The following table brings together 13 films with (010) faces, with ionisation energy and minimum direct gap for each, as calculated with optB88-vdW in the program CP2K 2026.2.

| crystal | crystal structure | film | ionisation energy (eV) | minimum direct gap (eV) |
|---|---|---|---|---|
| ZrTiO4(010) | P2_12_12 | 12.8 Å | 6.9 | 2.7 |
| Al4SbAs2P(010) | Cm | 10.2 Å | 5.3 | 1.1 |
| Hf3Sn3S4O8(010) | – | 7 Å, S at the surface | 7.0 | 1.5 |
| LaCO(010) | C2/m | 5.9 Å | 4.5 | 2.9 |
| Si3Sn(010) | Fmm2 | 14.5 Å, H-capped | 4.6 | 0.8 |
| SnS(010) | Pnma | 8.0 Å | 5.1 | 1.1 |
| Sc2GeTe2Se2(010) | Imm2 | 8.7 Å | 5.1 | 0.8 |
| CsI3(010) | Pnma | 10.2 Å | 5.9 | 1.5 |
| Hf3Sn3Se4O8(010) | – | 7 Å, Se at the surface | 5.9 | 0.9 |
| RbAuI3(010) | C2/m | 11.8 Å | 6.0 | 0.6 |
| HfSnO4(010) | – | 7 Å, O at the surface | 8.1 | 2.3 |
| Li2O(010) | Pnma | 9.3 Å | 3.9 | 2.4 |
| PtI2(010) | P2_1/c | 12.8 Å | 5.8 | 0.5 |

At one end of the range stands LaCO(010), whose minimum direct gap of 2.9 eV is the largest here. At the other end is PtI2(010), with 0.5 eV. In this set of crystals, the minimum direct gap does not appear to depend in any clear way on the ionisation energy. Averaged over the 6 crystals that contain oxygen, the minimum direct gap comes to 2.1 eV. The remaining crystals average 0.9 eV.